Computed elastic constant C44, transverse speed of sound and longitudinal speed of sound, crystals that contain lead

Below are 10 crystals that contain lead with their elastic constant C44, transverse speed of sound and longitudinal speed of sound, all calculated with LDA using the unnamed plane-wave code.

| crystal | structure | C44 (GPa) | transverse speed of sound (km/s) | longitudinal speed of sound (km/s) |
|---|---|---|---|---|
| CaTi2PbO6 | P4/mmm | 99.6 | 4.136 | 7.40 |
| Mn3Ge2Pb | P6/mmm | 86.2 | 3.078 | 5.34 |
| SrSn2PbO6 | P4/mmm | 85.2 | 3.473 | 6.17 |
| TiRuPb2O6 | P4/mmm | 81.7 | 3.101 | 5.98 |
| CaSn2PbO6 | P4/mmm | 73.7 | 3.477 | 6.30 |
| HfPbO3 | cubic perovskite | 72.5 | 2.991 | 5.46 |
| PbZrO3 | cubic perovskite | 65.6 | 3.222 | 5.98 |
| MoPb2 | P6_222 | 49.1 | 1.901 | 3.64 |
| Si2Pb3C | I-4m2 | 35.2 | 1.867 | 3.55 |
| PbS | rock salt | 19.7 | 2.082 | 3.73 |

Crystals with a higher transverse speed of sound mostly have a higher elastic constant C44. Compare CaSn2PbO6 and Mn3Ge2Pb: CaSn2PbO6 has the higher transverse speed of sound (3.477 km/s, 3.078 km/s), but the lower elastic constant C44 (73.7 GPa, 86.2 GPa). At 99.6 GPa, the elastic constant C44 of CaTi2PbO6 is the highest. At 19.7 GPa, that of PbS is the lowest. The 6 crystals that contain oxygen have a mean elastic constant C44 of 79.7 GPa, the others one of 47.6 GPa.